Listed below are 14 point defects in crystals that contain titanium together with their density of states near the Fermi level, change in volume per atom and distance to the site's neighbours. All values were obtained from PBE calculations performed in VASP.

| crystal | crystal structure | defect | DOS within 0.4 eV of the Fermi level (states/eV per atom) | change in volume (%) | mean distance to neighbours (Å) |
|---|---|---|---|---|---|
| HfTiH4 | R-3m | 25% Zr | 0.396 | 0.76 | 2.0431 |
| Hf3Ti2N5 | Immm | 20% C | 0.348 | 1.33 | 2.1949 |
| ZrTiN2 | Amm2 | Hf-doped, cell of 24 atoms | 0.407 | 1.40 | 2.2387 |
| TiNbAlC | P-3m1 | 12.5% Zr | 0.361 | 1.04 | 2.2546 |
| TiNb2CN2 | I4mm | 25% O | 0.416 | 0.67 | 2.2557 |
| Hf2TiCN2 | P3m1 | 25% Zr | 0.309 | 0.71 | 2.3071 |
| ZrHfTiN3 | I4mm | 6.67% O | 0.380 | 0.21 | 2.3352 |
| HfTi4CN4 | R3m | 8.33% Se | 0.403 | 5.41 | 2.4785 |
| TiTaSi4 | Amm2 | Ga-doped, cell of 30 atoms | 0.387 | 0.32 | 2.6411 |
| ZrTiSi2 | P2_1/m | 25% Zn, +1% biaxial strain in the (100) plane | 0.599 | 1.48 | 2.7044 |
| TiSi2 | Fddd | 6.25% Ga | 0.404 | 1.11 | 2.7126 |
| HfTi3Si4 | Pm | Zr-doped, cell of 32 atoms | 0.401 | 0.25 | 2.7142 |
| TiAl5CoMo | P4/mmm | V-doped, cell of 32 atoms | 0.776 | -0.19 | 2.7699 |
| TiAl6W | C2/m | Ge-doped, cell of 24 atoms | 0.345 | 0.10 | 2.8138 |

Within the present data, the density of states near the Fermi level gives little indication of the distance to the site's neighbours. Within the table, the density of states near the Fermi level is highest for V-doped TiAl5CoMo, at 0.776 states/eV per atom, and lowest for Hf2TiCN2 with 25% Zr, at 0.309 states/eV per atom.